## Computed volume per atom, formation energy and density for a set of crystals that contain vanadium

For 14 crystals that contain vanadium, the volume per atom, formation energy and density are given in the following table. The values were obtained from calculations with SOGGA in VASP. The column of mean atomic mass was not produced by the calculations. It is simply worked out from the formula.

| crystal | structure | volume per atom (Å³) | mean atomic mass (u) | formation energy (eV/atom) | density (g/cm³) |
|---|---|---|---|---|---|
| VIr3 | Cu3Au type | 13.56 | 156.90 | -0.49 | 19.22 |
| V4Pd5Pt3 | C2 | 13.82 | 110.09 | -0.43 | 13.23 |
| VRu3 | Cu3Au type | 13.16 | 88.54 | -0.07 | 11.17 |
| Ta2V2CN | P3m1 | 11.96 | 81.63 | -0.78 | 11.34 |
| Nb5VNi2 | P-4m2 | 15.22 | 79.11 | -0.06 | 8.63 |
| Nb2VNi | Ama2 | 14.63 | 73.86 | -0.07 | 8.39 |
| NbV5Ni2 | P-4m2 | 12.82 | 58.13 | -0.12 | 7.53 |
| TiVAs | P4/nmm | 15.18 | 57.91 | -0.48 | 6.34 |
| V3Ni | Pm-3n | 12.19 | 52.88 | -0.17 | 7.20 |
| TiVN | P4/nmm | 10.73 | 37.61 | -1.35 | 5.82 |
| TiVC | P4/nmm | 11.32 | 36.94 | -0.58 | 5.42 |
| V3B2 | P4/mbm | 9.59 | 34.89 | -0.81 | 6.04 |
| YVO4 | I4_1/a | 11.56 | 33.97 | -3.03 | 4.88 |
| TiVCN | P4mm | 9.03 | 31.21 | -1.15 | 5.74 |

It can be seen that volume per atom and formation energy mostly rise together: the crystals with a larger volume per atom usually have a higher formation energy. An exception to this tendency is formed by TiVAs and VRu3. The volume per atom of TiVAs is larger (15.18 Å³ against 13.16 Å³), yet its formation energy (-0.48 eV/atom) is lower than that of VRu3 (-0.07 eV/atom). Of all crystals in the table, Nb5VNi2 has the highest formation energy, -0.06 eV/atom, while YVO4 has the lowest formation energy, -3.03 eV/atom. When the mean formation energy is taken separately, -0.11 eV/atom is obtained for the 4 crystals that contain nickel and -0.92 eV/atom for the others.